**The density and volume per atom of crystals of space group P3m1**

Below you will find 9 crystals of space group P3m1. Their density and volume per atom were calculated with PBE, and VASP was the program used. Only the mean atomic mass is not calculated here. It is simply derived from the formula of each crystal.

| crystal | mean atomic mass (u) | density (g/cm³) | volume per atom (Å³) |
|---|---|---|---|
| Hg5PbTe5Se | 161 | 7.1 | 37.6 |
| Pb3TeSeS | 143 | 7.8 | 30.7 |
| Mg2Cd4Se5S | 77 | 4.5 | 28.2 |
| HfSiGe2 | 88 | 5.8 | 25.3 |
| Ta2GeSn | 138 | 10.4 | 22.1 |
| Li3Mg5 | 18 | 1.4 | 21.8 |
| Ga3In3As2N4 | 63 | 6.0 | 17.7 |
| FeCoNi | 58 | 8.6 | 11.2 |
| CrMo7N8 | 52 | 8.7 | 9.9 |

Among these crystals, Hg5PbTe5Se has the largest volume per atom (37.6 Å³). The smallest value, 9.9 Å³, is found for CrMo7N8. As a general pattern, the mean atomic mass tends to be higher where the volume per atom is larger. Some crystals may not follow it.

Looking closely, Mg2Cd4Se5S and Ta2GeSn do not fit the pattern. The volume per atom is 28.2 Å³ for Mg2Cd4Se5S and 22.1 Å³ for Ta2GeSn, while the mean atomic mass is 77 u for Mg2Cd4Se5S and 138 u for Ta2GeSn, so the mean atomic mass of Mg2Cd4Se5S is lower. Even with almost the same volume per atom, 22.1 Å³ for Ta2GeSn and 21.8 Å³ for Li3Mg5, these two crystals differ clearly in mean atomic mass, at 138 u and 18 u. On average, the volume per atom is 32.2 Å³ for the 3 crystals that contain selenium and 18.0 Å³ for the remaining ones.

PBE usually gives volumes slightly larger than measured ones, and so densities slightly too low.